**Formation energy and mean nearest-neighbour distance of crystals with the half-Heusler structure that contain bismuth**

For 7 crystals with the half-Heusler structure that contain bismuth, formation energy and mean nearest-neighbour distance were computed using PET-OMat-S in UPET, and the results are collected below.

\begin{tabular}{lrr}
\hline
crystal & formation energy (eV/atom) & mean nearest-neighbour distance (Å) \\
\hline
ZrCoBi & -0.417 & 2.6973 \\
CePdBi & -0.825 & 2.9717 \\
CePtBi & -0.920 & 2.9724 \\
LiCuBi & -0.009 & 2.7530 \\
TiCoBi & -0.287 & 2.6120 \\
HfCoBi & -0.337 & 2.6833 \\
GdPtBi & -0.985 & 2.9393 \\
\hline
\end{tabular}

- At 2.9724 Å, the mean nearest-neighbour distance of CePtBi is the largest in the set, while TiCoBi sits at the bottom with 2.6120 Å.
- Sorting by formation energy puts the crystals roughly, but not strictly, in order of falling mean nearest-neighbour distance.
- Not every pair fits. LiCuBi has -0.009 eV/atom for the formation energy and HfCoBi has -0.337 eV/atom, but the mean nearest-neighbour distance of LiCuBi (2.7530 Å) is larger than that of HfCoBi (2.6833 Å).
- Down one group of the periodic table the mean nearest-neighbour distance changes direction along the way: TiCoBi 2.6120 Å, ZrCoBi 2.6973 Å, HfCoBi 2.6833 Å.